For 18 films with (10-10) faces, we calculated the ionisation energy, minimum direct gap and electron affinity with PBE0@PBE, using GPAW 26.7.0, and the results are collected in the table below. All structures had previously been relaxed with PBEsol, a different method from the one used for the properties.

```
crystal            crystal structure                     film  ionisation energy (eV)  minimum direct gap (eV)  electron affinity (eV)
CdSe(10-10)                        –  15 Å, Se at the surface                     6.6                      2.5                   4.125
Pb3Te2Se(10-10)                P-3m1                   15.5 Å                     5.1                      1.5                   3.595
GaAs(10-10)                 wurtzite                   13.8 Å                     5.6                      2.1                   3.452
MgZnO2(10-10)                   R-3m                    3.5 Å                     7.2                      3.9                   3.317
AlSb(10-10)                 wurtzite                    7.5 Å                     5.6                      2.4                   3.229
GaP(10-10)                  wurtzite                   10.0 Å                     6.0                      2.9                   3.185
GaN(10-10)                  wurtzite                    5.5 Å                     7.0                      3.9                   3.149
CdS(10-10)                  wurtzite                    3.6 Å                     6.7                      3.7                   3.072
MgS(10-10)                    P6_3mc                   10.4 Å                     7.2                      4.3                   2.971
ZnS(10-10)                  wurtzite                   13.1 Å                     7.2                      4.2                   2.945
Mg6Te5Se(10-10)                P-3m1                    7.1 Å                     5.1                      2.4                   2.686
Rb2LiRhCl6(10-10)              P-3m1                    6.0 Å                     6.7                      4.2                   2.582
ZnTe(10-10)                 wurtzite                    3.7 Å                     6.2                      3.8                   2.458
AlN(10-10)                  wurtzite                    8.1 Å                     7.0                      4.6                   2.406
NaSrAs(10-10)                  P-62m                    6.7 Å                     3.7                      1.5                   2.220
SiC(10-10)                  wurtzite          8.0 Å, H-capped                     6.0                      4.9                   1.350
Sr2MgH6(10-10)                 P-3m1                    4.7 Å                     3.5                      2.7                   0.821
CsMgCl3(10-10)              P6_3/mmc                   12.5 Å                     7.6                      7.2                   0.479
```

The ionisation energy and the minimum direct gap largely move together, so a higher ionisation energy mostly comes with a larger minimum direct gap. Compare MgZnO2(10-10) with SiC(10-10). The ionisation energy is higher for MgZnO2(10-10) (7.2 eV against 6.0 eV), but the minimum direct gap of MgZnO2(10-10) is smaller (3.9 eV against 4.9 eV). The same kind of exception also appears for GaAs(10-10) and Sr2MgH6(10-10), where the higher ionisation energy belongs to GaAs(10-10) (5.6 eV against 3.5 eV) and yet the minimum direct gap of GaAs(10-10) is smaller, at 2.1 eV compared with 2.7 eV for Sr2MgH6(10-10). For the 3 crystals that contain selenium, the mean minimum direct gap comes to 2.1 eV, against 3.8 eV for all others.